Calculated volume per atom, density and density of states near the Fermi level across crystals of space group P-6m2

Calculations with LDA in the unnamed plane-wave code supply the volume per atom, density and density of states near the Fermi level of 11 crystals of space group P-6m2, which the following table sets side by side. The formula alone fixes the mean atomic mass, so this column is not a computed result.

```
crystal     volume per atom (Å³)  mean atomic mass (u)  density (g/cm³)  DOS within 0.2 eV of the Fermi level (states/eV per atom)
Sc2GaP3                    17.48                 42.09              4.0                                                        0.2
Al2IN                      19.93                 48.72              4.1                                                        0.2
In2CdGeO6                  12.58                 51.07              6.7                                                        0.1
NbMoS4                     17.59                 52.85              5.0                                                        0.4
MnFe3                       9.65                 55.62              9.6                                                        1.1
Si2GeSn                    23.37                 61.88              4.4                                                        0.1
ZrReS4                     18.81                 67.61              6.0                                                        0.6
Ga2IN                      20.60                 70.09              5.7                                                        0.2
Pd2Ru2SiGe                 13.42                 85.95             10.6                                                        0.7
ReMoSe4                    19.00                 99.67              8.7                                                        0.5
Pd2Ir2SiGe                 13.67                116.33             14.1                                                        0.5
```

Where the density is higher, the mean atomic mass tends to be higher too. The trend does not hold for In2CdGeO6 and Si2GeSn. The density of In2CdGeO6 (6.7 g/cm³) exceeds that of Si2GeSn (4.4 g/cm³), while the mean atomic mass of In2CdGeO6 (51.07 u) is lower than the 61.88 u of Si2GeSn. Why is Si2GeSn less dense than In2CdGeO6 when its atoms are heavier? Its volume per atom of 23.37 Å³ exceeds the 12.58 Å³ of In2CdGeO6, and since density is mean atomic mass divided by volume per atom, this accounts for it. The 3 crystals that contain silicon have a mean density of 9.7 g/cm³, while the others average 6.2 g/cm³.